In this table, 8 point defects in crystals that contain hafnium appear with their density of states near the Fermi level and distance to the site's neighbours. None of the numbers were measured. All were calculated with PBEsol in Quantum ESPRESSO.

```
crystal,crystal structure,defect,DOS within 0.4 eV of the Fermi level (states/eV per atom),mean distance to neighbours (Å)
YHfC4,Pmmm,25% Ca,0.216,2.7902
Hf2Ti3N5,I4/mmm,10% O,0.384,2.1631
HfNbCN,R3m,"Si-doped, +1.5% biaxial strain in the (0001) plane, cell of 28 atoms",0.329,2.4499
HfNbC2,R-3m,"Mo-doped, cell of 28 atoms",0.313,2.2255
HfTi3N4,R-3m,"Pb-doped, cell of 32 atoms",0.418,2.3348
Hf3Ni2Si3,Cmcm,16.7% Ge,0.472,2.4451
HfTiN2,P4/mmm,25% P,0.482,2.3382
Hf2CN,R-3m,25% Ti,0.255,2.1971
```

As far as this table goes, distance to the site's neighbours does not follow density of states near the Fermi level in any clear way. Of all entries, HfTiN2 with 25% P has the highest density of states near the Fermi level (0.482 states/eV per atom) and YHfC4 with 25% Ca the lowest (0.216 states/eV per atom). The 4 crystals that contain carbon have a mean density of states near the Fermi level of 0.278 states/eV per atom. For the others, the mean is 0.439 states/eV per atom.